## Table of work function, mean nearest-neighbour distance and surface energy for films with (11-20) faces that contain silver

Below, 8 films with (11-20) faces that contain silver are listed together with their work function, mean nearest-neighbour distance and surface energy. All values were obtained from calculations with r2SCAN in VASP.

| crystal | crystal structure | film | work function (eV) | mean nearest-neighbour distance (Å) | surface energy (J/m²) |
|---|---|---|---|---|---|
| BaAgF6(11-20) | R-3m | 3.8 Å | 7.67 | 2.075 | 0.236 |
| InAgSn(11-20) | P3m1 | 3.5 Å | 4.45 | 2.733 | 0.563 |
| InAg2Au(11-20) | P3m1 | 4.5 Å | 4.45 | 2.761 | 0.762 |
| InNiAg(11-20) | P3m1 | 8.9 Å | 4.44 | 2.639 | 0.913 |
| AgRu(11-20) | R-3m | 5.4 Å | 4.40 | 2.595 | 1.646 |
| NiAg(11-20) | WC type | 4.0 Å | 4.37 | 2.481 | 1.288 |
| CuAg(11-20) | R-3m | 5.5 Å | 4.24 | 2.563 | 1.203 |
| Ag3Pd(11-20) | P-6m2 | 5.6 Å | 4.17 | 2.746 | 1.225 |

With 7.67 eV, the work function of BaAgF6(11-20) is the largest in the table. That of Ag3Pd(11-20), 4.17 eV, is the smallest. A higher surface energy is in general accompanied by a smaller work function. An exception is formed by AgRu(11-20) and CuAg(11-20): AgRu(11-20) has the higher surface energy (1.646 J/m² against 1.203 J/m²), yet its work function is larger (4.40 eV against 4.24 eV).